The table lists the band gap and volume per atom of 6 crystals of space group C2/m that contain oxygen, calculated with PBEsol in VASP. The mean atomic mass is not a calculated result. It follows directly from the chemical formula.

| crystal | mean atomic mass (u) | band gap (eV) | volume per atom (Å³) |
|---|---|---|---|
| Li3TaCo2O6 | 35 | 0.00 | 9.3 |
| NaLi3Cr2O8 | 20 | 2.50 | 11.5 |
| ZrNbO4 | 41 | 0.00 | 13.2 |
| BaNa2SnO4 | 46 | 1.59 | 15.5 |
| K2MoO4 | 34 | 4.31 | 18.0 |
| NaLa3Au2O6 | 77 | 2.71 | 19.1 |

Sorted by volume per atom, the crystals fall roughly into the same order by band gap. A larger volume per atom usually comes with a larger band gap. Compare ZrNbO4 (volume per atom 13.2 Å³, band gap 0.00 eV) with NaLi3Cr2O8 (volume per atom 11.5 Å³, band gap 2.50 eV). The volume per atom is larger for ZrNbO4, but the band gap is smaller, contrary to the tendency.